# Computed formation energy, density and mean nearest-neighbour distance of crystals of space group P-43m that contain gold

Below you find the formation energy, density and mean nearest-neighbour distance for 10 crystals of space group P-43m that contain gold. The numbers are calculated values. We used r2SCAN in the unnamed plane-wave code. The mean atomic mass is not a calculated result. It follows from the formula.

\begin{tabular}{lrrrr}
\hline
crystal & mean atomic mass (u) & formation energy (eV/atom) & density (g/cm³) & mean nearest-neighbour distance (Å) \\
\hline
NbAu3Se4 & 124.96 & -0.38 & 7.45 & 2.54 \\
Al5Ga3Au4 & 94.33 & -0.39 & 8.60 & 2.60 \\
InAu4Pd7 & 137.30 & 0.17 & 11.76 & 2.66 \\
Sc4Au4Ge3Sn & 108.69 & -0.80 & 8.68 & 2.71 \\
Sc4Au4GeSn3 & 116.37 & -0.84 & 8.81 & 2.76 \\
Ga3In5Au4 & 130.93 & -0.24 & 9.84 & 2.76 \\
In7CuAu4 & 137.93 & -0.22 & 10.11 & 2.78 \\
In7Au4Pd & 141.50 & -0.26 & 10.28 & 2.81 \\
In7Au4Sn & 142.53 & -0.28 & 9.96 & 2.85 \\
In7Au4Sb & 142.78 & -0.27 & 9.84 & 2.85 \\
\hline
\end{tabular}

Crystals with a higher mean atomic mass tend to have a larger mean nearest-neighbour distance as well. Take InAu4Pd7 and Sc4Au4GeSn3. The mean atomic mass of InAu4Pd7 is higher, 137.30 u against 116.37 u. But its mean nearest-neighbour distance is smaller, 2.66 Å against 2.76 Å. NbAu3Se4 and Sc4Au4Ge3Sn are another exception. NbAu3Se4 has the higher mean atomic mass (124.96 u against 108.69 u). Yet its mean nearest-neighbour distance is smaller: 2.54 Å against 2.71 Å.